The table lists the change in volume per atom and distance to the site's neighbours of 14 point defects in crystals that contain nitrogen, calculated with PET-MAD-S 1.6 in UPET.

```
crystal     crystal structure                      defect  change in volume (%)  mean distance to neighbours (Å)
NbMo2CN2                 P3m1   F-doped, cell of 24 atoms                 1.206                             2.33
Zr2HfN3                 P-3m1                    12.5% Na                -0.077                             2.35
TiN                 rock salt                     6.25% O                 0.126                             2.22
Ti2N                 I4_1/amd   C-doped, cell of 30 atoms                 0.592                             2.08
Ta2Nb3N5                P-6m2  Ti-doped, cell of 40 atoms                -0.360                             2.22
Sc2AlIn3N6               P3m1                    16.7% Hg                 5.554                             2.83
Sc2AlIn2N5               Imm2                       20% O                 3.567                             2.35
Zr2CN                  P4/mmm  Sc-doped, cell of 32 atoms                -0.398                             2.33
In4SbP2N                P-4m2  As-doped, cell of 32 atoms                 0.675                             2.60
V2CN                   P4/mmm                     12.5% B                 0.490                             2.08
TaMoN                  P4/nmm   F-doped, cell of 24 atoms                 1.135                             2.38
Ta2Mo2CN                I-4m2  Sb-doped, cell of 30 atoms                 1.503                             2.38
Zr3NbN4                  Cmmm   F-doped, cell of 32 atoms                 0.953                             2.46
Si2GeN4                  Imma  Al-doped, cell of 28 atoms                -0.534                             1.96
```

- Sc2AlIn3N6 with 16.7% Hg has the largest change in volume per atom (5.554 %) and Al-doped Si2GeN4 the smallest (-0.534 %).
- For most crystals in the table, a larger change in volume per atom corresponds to a larger distance to the site's neighbours.
- This does not hold for Sc2AlIn2N5 with 20% O and As-doped In4SbP2N: Sc2AlIn2N5 with 20% O has the larger change in volume per atom of the two, 3.567 % compared with 0.675 %, while its distance to the site's neighbours of 2.35 Å is smaller than the 2.60 Å of As-doped In4SbP2N.
- The mean change in volume per atom is 3.265 % for the 3 crystals that contain indium and 0.421 % for all other crystals in the table.